For 7 crystals that contain tantalum, the net spin moment per atom and formation energy were computed with PBEsol. The program used was VASP. The table summarises the results. Only the mean atomic mass is not a calculated quantity here, as it follows from the formula.

\begin{tabular}{lrrrr}
\hline
crystal & structure & net moment per atom (μB) & formation energy (eV/atom) & mean atomic mass (u) \\
\hline
TiTaV2O8 & Cm & 0.25 & -2.723 & 38.2 \\
HfTi2TaO8 & Cmmm & 0.08 & -3.165 & 48.6 \\
Zr2TaRuO8 & Imm2 & 0.08 & -2.719 & 49.4 \\
Ta2NbVO8 & C222 & 0.29 & -2.629 & 52.8 \\
Ba2TaRuO6 & Fm-3m & 0.10 & -2.572 & 65.3 \\
TiTaNb2Co8 & P3m1 & 0.25 & -0.250 & 73.8 \\
Ta3NbCo8 & P3m1 & 0.04 & -0.242 & 92.3 \\
\hline
\end{tabular}

Broadly speaking, the formation energy increases with the mean atomic mass in this set, so that a higher mean atomic mass generally means a higher formation energy. The trend does not hold for HfTi2TaO8 and TiTaV2O8. Although the mean atomic mass of HfTi2TaO8 is higher (48.6 u compared with 38.2 u), its formation energy of −3.165 eV/atom is lower than the −2.723 eV/atom of TiTaV2O8. Averaged over the 3 crystals that contain niobium, the formation energy comes to −1.040 eV/atom, compared with −2.795 eV/atom for the others.

Calculations of this kind do not tell us whether all of these crystals can actually be made. Some of them exist only on paper.